Below are SevenNet-0+D3(BJ) values of volume per atom and density for 15 crystals that contain silicon, obtained with SevenNet 0.13.0. Mean atomic masses are taken from the formulas rather than computed.

| crystal | structure | mean atomic mass (u) | volume per atom (Å³) | density (g/cm³) |
|---|---|---|---|---|
| Ca2Si | antifluorite | 36.1 | 29.4 | 2.0 |
| Ti2SiO6 | C222 | 24.4 | 17.8 | 2.3 |
| Si3GeO8 | C2 | 23.7 | 14.0 | 2.8 |
| HfSiO4 | P-6m2 | 45.1 | 23.2 | 3.2 |
| SiC | P6_3mc | 20.0 | 10.3 | 3.2 |
| Li4SiGe3O10 | P1 | 24.1 | 12.3 | 3.2 |
| SiSe2 | Ibam | 62.0 | 26.6 | 3.9 |
| AlInSi2O7 | C2/m | 28.2 | 10.8 | 4.3 |
| Mg4SiGe2SnN8 | P1 | 31.3 | 12.0 | 4.3 |
| Si3SnO8 | C2/m | 27.6 | 8.9 | 5.1 |
| Si3SnO8 | P2 | 27.6 | 8.8 | 5.2 |
| SiGeO4 | P-42_1m | 27.5 | 8.7 | 5.2 |
| SnSiO4 | Pmmm | 35.1 | 10.2 | 5.7 |
| ZnSiN2 | R-3m | 30.4 | 8.6 | 5.9 |
| Zr2HfSiO8 | C2/m | 43.1 | 11.6 | 6.2 |

Crystals with a higher density mostly have a smaller volume per atom. One departure: Zr2HfSiO8 exceeds Si3SnO8 (C2/m) in density (6.2 g/cm³ against 5.1 g/cm³), while its volume per atom of 11.6 Å³ is larger than the 8.9 Å³ of Si3SnO8 (C2/m). Despite a larger volume per atom, Zr2HfSiO8 exceeds Si3SnO8 (C2/m) in density since its mean atomic mass, 43.1 u, is higher than 27.6 u. A further exception is SiSe2: its density is higher than that of Si3GeO8 (3.9 g/cm³ vs. 2.8 g/cm³), yet its volume per atom is larger (26.6 Å³ vs. 14.0 Å³). SiSe2 has more volume per atom than Si3GeO8, yet a higher density. The reason is its mean atomic mass of 62.0 u, compared with 23.7 u. The volume per atom is largest for Ca2Si, at 29.4 Å³, and smallest for ZnSiN2, at 8.6 Å³.